### The maximum shift of a host atom and outward shift of the neighbours of indium vacancies in crystals that contain phosphorus

Calculations with UPET 0.3.1 at the PET-MAD-S 1.6 level furnish the maximum shift of a host atom and outward shift of the neighbours of the 9 indium vacancies in crystals that contain phosphorus collected in the following table.

```
crystal,crystal structure,defect,max. shift of a host atom (Å),mean outward shift of neighbours (Å)
InP,rock salt,"In vacancy, cell of 31 atoms",0.14,0.14
AlIn2P3,P-3m1,"In vacancy, cell of 23 atoms",0.10,0.07
In3AsP2,P-3m1,"In vacancy (next to 3 As and 3 P), cell of 23 atoms",0.11,0.08
Al3In2As4P,Imm2,"In vacancy (next to 4 As), cell of 29 atoms",0.26,-0.23
In2AsP,Cm,"In vacancy (site 3 of 6), cell of 23 atoms",0.29,-0.20
In4SbAs2P,Amm2,"In vacancy (next to 2 As and 2 P), cell of 31 atoms",0.22,-0.14
In4AsP3,P3m1,"In vacancy (site 4 of 4), cell of 31 atoms",0.29,-0.15
In6As5P,Cm,"In vacancy (site 3 of 6), cell of 35 atoms",0.31,-0.29
AlGaIn2As2P2,Cm,"In vacancy (site 3 of 4), cell of 31 atoms",0.50,-0.33
```

No crystal in the table exceeds the In vacancy in AlGaIn2As2P2 in maximum shift of a host atom (0.50 Å), and none falls below the In vacancy in AlIn2P3 (0.10 Å). There is a general tendency for the outward shift of the neighbours to be smaller in those crystals whose maximum shift of a host atom is larger. The tendency does not hold for the In vacancy in InP and the In vacancy in AlIn2P3. Although the maximum shift of a host atom of the In vacancy in InP is larger (0.14 Å as against 0.10 Å), its outward shift of the neighbours of 0.14 Å is larger than the 0.07 Å of the In vacancy in AlIn2P3.